## Results for point defects in crystals that contain aluminium: maximum shift of a host atom, density of states near the Fermi level and outward shift of the neighbours

We calculated the maximum shift of a host atom, density of states near the Fermi level and outward shift of the neighbours of 9 point defects in crystals that contain aluminium with r2SCAN, using the unnamed plane-wave code, and collect the results here.

| crystal | crystal structure | defect | max. shift of a host atom (Å) | DOS within 0.4 eV of the Fermi level (states/eV per atom) | mean outward shift of neighbours (Å) |
|---|---|---|---|---|---|
| Al5GaAs3N3 | P3m1 | N vacancy (site 2 of 3), cell of 47 atoms | 0.58 | 0.13 | -0.07 |
| AlInSbN | P3m1 | Sb-on-Al antisite, cell of 36 atoms | 0.26 | 0.20 | -0.04 |
| ThAl2 | P6/mmm | Al vacancy, cell of 35 atoms | 0.15 | 0.38 | -0.15 |
| Ca2Al7Cu | P4mm | Ca vacancy (next to 16 Al), cell of 39 atoms | 0.10 | 0.28 | -0.03 |
| Al2Mo | P4/mmm | Al-on-Mo antisite, cell of 36 atoms | 0.08 | 0.36 | 0.03 |
| LaAl2Ge2 | P-3m1 | Ge-on-Al antisite, −1.5% biaxial strain in the (0001) plane, cell of 45 atoms | 0.08 | 0.34 | 0.03 |
| Zr2Al4C5 | R-3m | Al-on-Zr antisite, cell of 44 atoms | 0.07 | 0.14 | -0.02 |
| Nb2AlC | P6_3/mmc | Nb-on-Al antisite, cell of 32 atoms | 0.07 | 0.39 | 0.02 |
| AlW2N | P6_3/mmc | W-on-Al antisite, cell of 32 atoms | 0.06 | 0.55 | 0.00 |

As a rule, the maximum shift of a host atom is smaller where the outward shift of the neighbours is larger, with some exceptions. Compare the Al-on-Mo antisite in Al2Mo and the W-on-Al antisite in AlW2N. The outward shift of the neighbours is larger for the Al-on-Mo antisite in Al2Mo (0.03 Å against 0.00 Å), but the maximum shift of a host atom of the Al-on-Mo antisite in Al2Mo is larger (0.08 Å against 0.06 Å), contrary to the trend.